## Barium interstitials in crystals that contain oxygen, maximum shift of a host atom and gap between filled and empty levels

6 barium interstitials in crystals that contain oxygen, maximum shift of a host atom and gap between filled and empty levels. All values calculated with PBE in VASP.

| crystal | crystal structure | defect | max. shift of a host atom (Å) | gap between filled and empty levels (eV) |
|---|---|---|---|---|
| BaHf2PbO6 | Pmm2 | Ba interstitial, cell of 31 atoms | 3.216 | 0.277 |
| Ba2HfO4 | I4/mmm | Ba interstitial, cell of 36 atoms | 0.567 | 0.043 |
| Ba2ZrSnO6 | I4/m | Ba interstitial, cell of 31 atoms | 0.641 | 0.034 |
| Ba2ZrTiO6 | Fm-3m | Ba interstitial, cell of 31 atoms | 0.765 | 0.000 |
| BaSrTi2O6 | R3m | Ba interstitial, cell of 31 atoms | 1.417 | 0.000 |
| BaTiO3 | P4mm | Ba interstitial, cell of 31 atoms | 1.224 | 0.000 |

The mean gap between filled and empty levels is 0.000 eV among the 3 crystals that contain titanium and 0.118 eV among the others. Gap between filled and empty levels and maximum shift of a host atom show no clear relation in this table.